I ran PBE calculations in VASP for 7 crystals of two elements, and the table collects the resulting volume per atom and density. Unlike the other columns, the mean atomic mass does not depend on the calculations. It is given by the formula.

| crystal | volume per atom (Å³) | mean atomic mass (u) | density (g/cm³) |
|---|---|---|---|
| Zr2Si3 (P4/mmm) | 27.5 | 53.3 | 3.22 |
| Zr2H3 (R-3m) | 12.7 | 37.1 | 4.86 |
| ZrAs3 (Cu3Au type) | 19.3 | 79.0 | 6.79 |
| KAg3 (P6_3/mmc) | 28.5 | 90.7 | 5.28 |
| ScAl3 (P6_3/mmc) | 17.4 | 31.5 | 3.00 |
| W3C2 (P-3m1) | 11.8 | 115.1 | 16.23 |
| CuPb (WC type) | 22.4 | 135.4 | 10.04 |

The density is highest for W3C2, with 16.23 g/cm³, and lowest for ScAl3, with 3.00 g/cm³. Crystals with a higher density tend to have a higher mean atomic mass as well, though this is a tendency rather than a strict rule. Zr2H3 goes against this. Its density is higher than that of Zr2Si3 (4.86 g/cm³ against 3.22 g/cm³), yet its mean atomic mass is lower (37.1 u against 53.3 u). The atoms of Zr2Si3 are heavier than those of Zr2H3, yet Zr2Si3 is the less dense of the two. The reason is that they take up more room: the volume per atom is 27.5 Å³ for Zr2Si3 against 12.7 Å³ for Zr2H3. Since density is mean atomic mass over volume per atom, the extra volume outweighs the extra mass.